### Computed volume per atom, density of states near the Fermi level and density for crystals of two elements

The table reports volume per atom, density of states near the Fermi level and density for 10 crystals of two elements. These values were not measured but calculated, with PBE in GPAW.

| crystal | volume per atom (Å³) | DOS within 0.2 eV of the Fermi level (states/eV per atom) | density (g/cm³) |
|---|---|---|---|
| Ti4O5 (I4/m) | 10.2 | 0.45 | 4.9 |
| VN (wurtzite) | 10.8 | 0.52 | 5.0 |
| Pd2Si (antifluorite) | 15.7 | 0.60 | 8.5 |
| BSb (CsCl type) | 16.3 | 0.48 | 6.8 |
| LiAu3 (I4/mmm) | 17.1 | 0.24 | 14.5 |
| Ti3Sn (Cmcm) | 18.0 | 0.99 | 6.1 |
| CdAu (CsCl type) | 19.4 | 0.25 | 13.2 |
| Ge3Sn (R3m) | 27.0 | 0.08 | 5.2 |
| Na3Sb (Pmm2) | 28.9 | 0.27 | 2.7 |
| GePb (zinc blende) | 33.2 | 0.18 | 7.0 |

The density is highest for LiAu3 (14.5 g/cm³) and lowest for Na3Sb (2.7 g/cm³). When the crystals are compared by density of states near the Fermi level, no consistent pattern in the density emerges.